Point defects in crystals that contain titanium: defect formation energy, maximum shift of a host atom and outward shift of the neighbours

We ran PBEsol calculations in VASP 6.6.1 on 20 point defects in crystals that contain titanium, and what you see in the table are the resulting defect formation energy, maximum shift of a host atom and outward shift of the neighbours.

\begin{tabular}{lrrrrr}
\hline
crystal & crystal structure & defect & defect formation energy (eV) & max. shift of a host atom (Å) & mean outward shift of neighbours (Å) \\
\hline
HfTi3O8 & P2/m & Ti vacancy (site 1 of 2), cell of 23 atoms & 14.19 & 0.86 & 0.3 \\
HfTi2VO8 & Cmmm & Ti vacancy, cell of 23 atoms & 10.81 & 0.33 & 0.2 \\
Ba2SrTi3O9 & Amm2 & Ti vacancy (site 1 of 3), cell of 29 atoms & 14.88 & 0.22 & 0.2 \\
Sr2TiMnO6 & Fm-3m & Ti vacancy, cell of 39 atoms & 12.25 & 0.14 & 0.1 \\
Ba2ZrTiO6 & Fm-3m & Zr vacancy, cell of 39 atoms & 15.50 & 0.14 & 0.1 \\
BaTiO3 & P4mm & O vacancy (next to 2 Ti), −1\% biaxial strain in the (001) plane, cell of 29 atoms & 5.60 & 0.11 & 0.1 \\
TiTaNb2C2 & P3m1 & Ti vacancy, cell of 23 atoms & 5.03 & 0.08 & 0.1 \\
Ti2AlMo & Heusler & Al-on-Mo antisite, cell of 32 atoms & -0.81 & 0.04 & 0.0 \\
ZrTiPb2O6 & Pmm2 & O vacancy (next to 2 Zr), cell of 29 atoms & 5.21 & 0.16 & 0.0 \\
TiNbW2Si4 & Pmm2 & Ti-on-W antisite (next to 4 Nb, 6 Si and 2 W), cell of 32 atoms & -1.27 & 0.05 & 0.0 \\
TiAl3 & Cmmm & Al-on-Ti antisite, cell of 36 atoms & 1.41 & 0.09 & 0.0 \\
TiAlWC & P-6m2 & W-on-Ti antisite, cell of 32 atoms & 1.39 & 0.02 & 0.0 \\
Ti3Au & Pm-3n & Ti-on-Au antisite, cell of 32 atoms & 0.61 & 0.03 & 0.0 \\
HfTi2 & P-3m1 & Ti-on-Hf antisite, cell of 24 atoms & 0.05 & 0.04 & 0.0 \\
TiTaAl4 & Amm2 & Al vacancy (site 2 of 4), cell of 35 atoms & 1.71 & 0.11 & 0.0 \\
Ti5Sn3 & P6\_3/mcm & Sn vacancy, cell of 31 atoms & 3.67 & 0.45 & -0.1 \\
Zr2HfTiO8 & I-4 & Ti-on-Zr antisite (8-fold site), cell of 24 atoms & 2.27 & 0.09 & -0.1 \\
TiIr2WO8 & Cmm2 & O vacancy (site 4 of 4), cell of 23 atoms & 3.95 & 0.29 & -0.1 \\
Ti3Sb & Pm-3n & Ti-on-Sb antisite, cell of 32 atoms & -0.09 & 0.08 & -0.1 \\
TiSiO4 & F-43m & Si-on-Ti antisite, cell of 24 atoms & 1.07 & 0.15 & -0.2 \\
\hline
\end{tabular}

The defect formation energy spans from -1.27 eV for the Ti-on-W antisite in TiNbW2Si4 up to 15.50 eV for the Zr vacancy in Ba2ZrTiO6. If you sort by maximum shift of a host atom, you'll see that the defect formation energy mostly goes up along with it, so a larger maximum shift of a host atom tends to come with a higher defect formation energy.

Not every crystal fits, though. The Si-on-Ti antisite in TiSiO4 has a maximum shift of a host atom of 0.15 Å against 0.08 Å for the Ti vacancy in TiTaNb2C2, but its defect formation energy, at 1.07 eV, is lower than the 5.03 eV of the Ti vacancy in TiTaNb2C2. Another case of the same kind is the Sn vacancy in Ti5Sn3 next to the Zr vacancy in Ba2ZrTiO6. Here the Sn vacancy in Ti5Sn3 sits at 0.45 Å in maximum shift of a host atom and the Zr vacancy in Ba2ZrTiO6 at 0.14 Å, so the Sn vacancy in Ti5Sn3 is the one whose maximum shift of a host atom is larger. Even so, the Sn vacancy in Ti5Sn3 has a defect formation energy of 3.67 eV, which is lower than the 15.50 eV of the Zr vacancy in Ba2ZrTiO6. For the defect formation energy, the 3 crystals that contain barium give a mean of 11.99 eV, and all the others a mean of 3.61 eV.

The energies below are for neutral defects, with atoms exchanged with the pure elements.